For 11 crystals that contain vanadium the minimum optical phonon frequency and density of states near the Fermi level were computed with PBEsol, using Quantum ESPRESSO, and the results are listed below.

<table>
<tr><th>crystal</th><th>min. optical phonon at Γ (cm⁻¹)</th><th>DOS within 0.2 eV of the Fermi level (states/eV per atom)</th></tr>
<tr><td>V2Ni (antifluorite)</td><td>228.82</td><td>1.8</td></tr>
<tr><td>V3Mo (Fm-3m)</td><td>234.15</td><td>1.4</td></tr>
<tr><td>V3Cr (Fm-3m)</td><td>252.79</td><td>1.4</td></tr>
<tr><td>TaVRu2 (P4/mmm)</td><td>109.89</td><td>1.0</td></tr>
<tr><td>V3Rh (Pm-3n)</td><td>154.64</td><td>0.8</td></tr>
<tr><td>VPtSi (half-Heusler)</td><td>253.13</td><td>0.8</td></tr>
<tr><td>Nb2VRe (P2/m)</td><td>156.84</td><td>0.7</td></tr>
<tr><td>VAs (NiAs type)</td><td>189.42</td><td>0.7</td></tr>
<tr><td>V4C3N (Pm-3m)</td><td>220.59</td><td>0.6</td></tr>
<tr><td>TiVC2 (Pmmm)</td><td>−240.66</td><td>0.5</td></tr>
<tr><td>TiVC2 (P-6m2)</td><td>328.16</td><td>0.3</td></tr>
</table>

The highest density of states near the Fermi level in the table belongs to V2Ni (1.8 states/eV per atom), and the lowest to TiVC2 (P-6m2) (0.3 states/eV per atom). In this table there is no clear relation between the density of states near the Fermi level and the minimum optical phonon frequency. Averaged over the 3 entries that contain carbon, the density of states near the Fermi level is 0.5 states/eV per atom, compared with 1.1 states/eV per atom for the remaining ones. In the table of phonon frequencies, a negative value stands for an imaginary frequency. When one appears, the structure is not stable in this form.